## Table of electron affinity, minimum direct gap and ionisation energy for films that contain silicon

The table below lists the electron affinity, minimum direct gap and ionisation energy of 6 films that contain silicon, all calculated with HSE06@PBE in GPAW. For the crystal structures, a relaxation with another method, PBEsol, was done first.

| crystal | crystal structure | film | electron affinity (eV) | minimum direct gap (eV) | ionisation energy (eV) |
|---|---|---|---|---|---|
| BaTlSiH(11-20) | P3m1 | 11.3 Å | 3.15 | 1.05 | 3.958 |
| Si4PN3O2(110) | – | 9 Å, P at the surface | 3.48 | 2.95 | 6.409 |
| SiC(110) | zinc blende | 9.2 Å, H-capped | 2.74 | 2.98 | 5.721 |
| SiGeN2O(001) | P2_1 | 19.3 Å | 3.21 | 4.52 | 7.469 |
| Al2SiGeO7(010) | Cm | 7.9 Å | 4.04 | 4.81 | 8.771 |
| SiO2(0001) | – | 13 Å, O at the surface | 4.04 | 5.78 | 9.761 |

SiO2(0001) has the largest minimum direct gap in the table, at 5.78 eV. The smallest minimum direct gap belongs to BaTlSiH(11-20), at 1.05 eV. There is a tendency for a higher ionisation energy to go with a larger minimum direct gap. It is a tendency, not a strict rule. An example that does not fit is Si4PN3O2(110), whose ionisation energy of 6.409 eV is higher than the 5.721 eV of SiC(110), while its minimum direct gap, at 2.95 eV, is smaller than the 2.98 eV of SiC(110).